Crystals that contain arsenic, calculated minimum direct gaps

For 10 crystals that contain arsenic, GPAW calculations at the HSE06@PBE level give the minimum direct gaps shown below. The structures used here were relaxed with r2SCAN in advance. The mean atomic mass is derived from the formula alone.

```
crystal              minimum direct gap (eV)  mean atomic mass (u)
AlIn3As4 (P-43m)                        0.83                 83.89
Sr3As4 (Fdd2)                           1.40                 80.36
AlIn2As3 (P3m1)                         0.87                 80.23
Al3Ga3Sb4As2 (Pmm2)                     0.94                 77.25
AlInAs2 (P3m1)                          1.26                 72.91
Al2In2As3P (Pm)                         1.47                 67.42
Al4GaInAs6 (C222)                       1.93                 61.83
GaAlAs2 (Pmn2_1)                        1.96                 61.64
Zr2As3S12N (Pm)                         2.10                 44.77
B3AsP2 (Cm)                             2.10                 28.22
```

Crystals with a larger minimum direct gap mostly have a lower mean atomic mass. Sr3As4 and Al3Ga3Sb4As2 break the pattern. The minimum direct gap of Sr3As4 is larger (1.40 eV against 0.94 eV), but its mean atomic mass is higher (80.36 u against 77.25 u). For the 7 crystals that contain aluminium, the mean minimum direct gap comes to 1.32 eV. The remaining crystals give 1.87 eV.